Calculated net spin moments per atom of crystals of four elements

We calculate the net spin moments per atom of 11 crystals of four elements with LDA, using GPAW 26.7.0, and collect the results in the table below. A relaxation with rev-vdW-DF2 precedes these calculations and fixes the structures. We compute the mean atomic mass from the formula rather than from the simulations.

```
crystal             mean atomic mass (u)  net moment per atom (μB)
V2W2Te5Se3 (P3m1)                  112.0                     0.121
Mn2TeSeS2 (Pm)                      63.4                     0.855
MnZnPBr (R3m)                       57.8                     1.207
VWTe3Se (P3m1)                     116.1                     0.109
CrGaS2Br2 (Pmm2)                    57.6                     0.500
CrFeI3Br3 (R3)                      91.0                     0.250
TiReMo2S8 (P-6m2)                   56.9                     0.001
Re4Te2Se3S3 (P3m1)                 111.1                     0.000
NbReSe2S2 (P3m1)                    83.5                     0.024
LiAgReI6 (R3)                      118.0                     0.333
ReSnSe2S2 (P3m1)                    87.8                     0.132
```

In this table the mean atomic mass and the net spin moment per atom show no clear relation. CrGaS2Br2 and TiReMo2S8 have nearly the same mean atomic mass (57.6 u and 56.9 u), but clearly different values of the net spin moment per atom (0.500 μB and 0.001 μB). The 3 crystals that contain bromine have a mean net spin moment per atom of 0.652 μB, and the others have one of 0.197 μB.